The table below lists 6 crystals of space group R-3m that contain niobium with their mean nearest-neighbour distance, lattice parameter c and density. All values were calculated with HISS in the unnamed plane-wave code.

| crystal | mean nearest-neighbour distance (Å) | c (Å) | density (g/cm³) |
|---|---|---|---|
| TaNb | 2.819 | 13.537 | 12.396 |
| Ta5Nb | 2.806 | 12.822 | 14.973 |
| Nb2Cr3Mo | 2.595 | 12.477 | 8.479 |
| Nb2V3Mo | 2.664 | 12.272 | 7.892 |
| Nb2Co3Mo | 2.507 | 11.418 | 9.514 |
| Nb2Fe3Mo | 2.461 | 11.087 | 9.291 |

Crystals with a larger mean nearest-neighbour distance tend to have a larger lattice parameter c as well, though not in every case. The tendency does not hold for Nb2V3Mo and Nb2Cr3Mo. The mean nearest-neighbour distance of Nb2V3Mo is 2.664 Å and that of Nb2Cr3Mo is 2.595 Å, but the lattice parameter c of Nb2V3Mo (12.272 Å) is smaller than that of Nb2Cr3Mo (12.477 Å). TaNb comes out on top in lattice parameter c, at 13.537 Å, while Nb2Fe3Mo sits at the bottom with 11.087 Å.